This table holds mean nearest-neighbour distance and density for 18 crystals that contain phosphorus. The values come from r2SCAN calculations in VASP 6.6.1. Mean atomic mass comes from the formula, not from the calculations.

```
crystal      structure  mean nearest-neighbour distance (Å)  density (g/cm³)  mean atomic mass (u)
Ga3SbP2           Imm2                               2.4045            4.768                  65.5
CuGeP2           P-4m2                               2.2775            4.456                  49.5
Zn2PH            P-6m2                               2.3021            4.221                  40.7
In3Sb2P           Pmm2                               2.6853            5.381                 103.2
Au3PS3             R3c                               2.2300            7.861                 102.6
BaHfP2O8         P-3m1                               1.6853            4.700                  42.1
KP2        cubic Laves                               2.9343            2.777                  33.7
MoAsP           Cmc2_1                               2.3539            7.053                  67.3
Al4GaB3P8           Cm                               2.1232            2.794                  28.6
AlIn2Bi2P        I-4m2                               2.6830            6.145                 117.6
In2BiP             R3m                               2.6551            6.149                 117.4
MgSnBiP     I2_12_12_1                               2.6422            5.243                  95.7
GaAlP2            P3m1                               2.3629            3.231                  39.7
K4HgAsP            R3m                               2.9478            2.972                  66.1
In8P7N            P3m1                               2.4307            4.925                  71.8
Ba2SbPO6         Fm-3m                               2.0359            6.557                  52.3
NbPO5             C2/c                               1.6401            3.809                  29.1
Na4P3C4N          Fmm2                               1.8267            1.619                  20.6
```

The mean atomic mass tends to be higher where the density is higher. One exception: BaHfP2O8 has a higher density than K4HgAsP (4.700 g/cm³ against 2.972 g/cm³), while its mean atomic mass is lower (42.1 u against 66.1 u). K4HgAsP is less dense than BaHfP2O8 although its atoms are heavier, because they take up more room: 36.9 Å³ per atom against 14.9 Å³. Density is mean atomic mass divided by volume per atom, so this accounts for the difference. The density ranges from 1.619 g/cm³ for Na4P3C4N to 7.861 g/cm³ for Au3PS3.